The table below lists Fermi velocity and density of states near the Fermi level for 7 crystals that contain gallium, calculated with revPBE in FLEUR MaX-R8.1. Structures were not relaxed at this level but taken from a PBE relaxation. Note on the mass column: it is determined by the formula and involves no calculation.

```
crystal            mean atomic mass (u)  mean Fermi velocity (×10⁵ m/s)  DOS within 0.2 eV of the Fermi level (states/eV per atom)
MnGa (P4/mmm)                        62                           5.251                                                       0.47
GaNiCuPt (F-43m)                     97                           5.311                                                       0.54
GaNiCuPd (F-43m)                     75                           5.525                                                       0.54
GaNi (CsCl type)                     64                           7.071                                                       0.45
GaNiCuAu (F-43m)                     97                           7.630                                                       0.46
GaNiCuAg (F-43m)                     75                           7.762                                                       0.44
Ga2AgAu (Heusler)                   111                          11.630                                                       0.36
```

There is an inverse tendency between Fermi velocity and density of states near the Fermi level. Where the Fermi velocity is higher, the density of states near the Fermi level is mostly lower. GaNiCuPd and MnGa do not fit the tendency. The Fermi velocity of GaNiCuPd is higher (5.525 ×10⁵ m/s against 5.251 ×10⁵ m/s), while its density of states near the Fermi level is higher (0.54 states/eV per atom against 0.47 states/eV per atom).